For 9 crystals of space group P-6m2, the volume per atom and bulk modulus were calculated with PBE using the unnamed plane-wave code. The results are collected in the following table. The mean atomic mass listed in the table is not a result of the calculations but follows directly from the chemical formula.

| crystal | mean atomic mass (u) | volume per atom (Å³) | bulk modulus (GPa) |
|---|---|---|---|
| Mg6AlSn | 36.4 | 21.916 | 43.0 |
| HfNb3C2N2 | 63.7 | 11.246 | 287.0 |
| ScAlIn2O6 | 39.8 | 12.234 | 164.4 |
| TiNbInC | 66.9 | 15.487 | 145.8 |
| ZrTiInN | 67.0 | 16.103 | 133.1 |
| HfTaN2 | 96.9 | 11.209 | 293.1 |
| Al4As2S3 | 39.3 | 20.132 | 69.5 |
| Nb3CN2 | 53.1 | 11.137 | 296.2 |
| AlGaIn2O6 | 42.2 | 11.610 | 175.4 |

For this set, the bulk modulus and the volume per atom rank the crystals in exactly opposite order. Of the crystals in the table, Nb3CN2 has the highest bulk modulus at 296.2 GPa, and Mg6AlSn the lowest at 43.0 GPa.